# Computed densities of states near the Fermi level: crystals that contain germanium

This table holds calculated densities of states near the Fermi level of 15 crystals that contain germanium. Method: optB88-vdW, program: VASP 6.6.1. The crystal structures were relaxed beforehand with r2SCAN. The mean atomic mass follows directly from the composition and was not calculated.

```
crystal	structure	mean atomic mass (u)	DOS within 0.2 eV of the Fermi level (states/eV per atom)
TiWGe	P-62m	101.45	0.872
W2SiGe	Cmmm	117.10	0.684
Zr2SiGe	C2/m	70.79	0.413
TiGe2	Fddd	64.38	0.370
WMoSi2Ge2	Cm	80.20	0.140
Si4GeC3	Amm2	27.63	0.100
Y2Re4SiGeC2	Amm2	104.74	0.511
ZrNbSiGe	Pmmm	71.21	0.584
Si4GeSnC4	P3m1	35.17	0.099
Cu2GeTe3	Imm2	97.09	0.184
ZrTiSi3Ge	C2	49.33	0.359
Ti2SiGe	C2/m	49.11	0.553
HfTiSi3Ge	C2	63.87	0.345
GeB	Iba2	41.72	0.129
Si2GeSnC2	Cm	45.26	0.064
```

Where the mean atomic mass is higher, the density of states near the Fermi level is usually higher too. The trend fails for WMoSi2Ge2 against Ti2SiGe. Mean atomic mass: 80.20 u and 49.11 u. Density of states near the Fermi level: 0.140 states/eV per atom and 0.553 states/eV per atom. So WMoSi2Ge2 has the higher mean atomic mass, yet its density of states near the Fermi level is lower.